Results for crystals that contain oxygen: minimum direct gaps

For 11 crystals that contain oxygen, I calculated the minimum direct gaps with PBE+D3(BJ) in SIESTA, and the results are in the table below. These calculations start from structures that had already been relaxed with PBE. As for the mean atomic mass, that is taken from the formula rather than calculated.

```
crystal               minimum direct gap (eV)  mean atomic mass (u)
Sr4Bi2O (I4/mmm)                        0.937                112.06
Sr4Sb2O (I4/mmm)                        1.276                 87.14
MgZn4O5 (R-3m)                          1.339                 36.58
Sr4P2O (I4/mmm)                         1.343                 61.20
Sr4As2O (I4/mmm)                        1.385                 73.76
Na12CuAgAu2O8 (Amm2)                    1.448                 40.38
Na2BiSbO6 (R3)                          1.547                 47.27
AlGaCu2O4 (P-3m1)                       1.946                 35.97
MgAlInO4 (R3m)                          2.643                 32.87
CdSO4 (Pmn2_1)                          3.174                 34.74
MgH2SeO5 (C2/c)                         3.274                 20.59
```

Of all the crystals here, MgH2SeO5 has the largest minimum direct gap (3.274 eV) and Sr4Bi2O the smallest (0.937 eV). There is a tendency for a larger minimum direct gap to come with a lower mean atomic mass. Sr4As2O doesn't follow this. Its minimum direct gap is larger than that of MgZn4O5 (1.385 eV against 1.339 eV), yet its mean atomic mass, 73.76 u, is higher than the 36.58 u of MgZn4O5. The 4 crystals that contain strontium have a mean minimum direct gap of 1.235 eV, and the others one of 2.196 eV. There is no steady trend in the minimum direct gap down the group in Sr4P2O 1.343 eV, Sr4As2O 1.385 eV, Sr4Sb2O 1.276 eV, Sr4Bi2O 0.937 eV.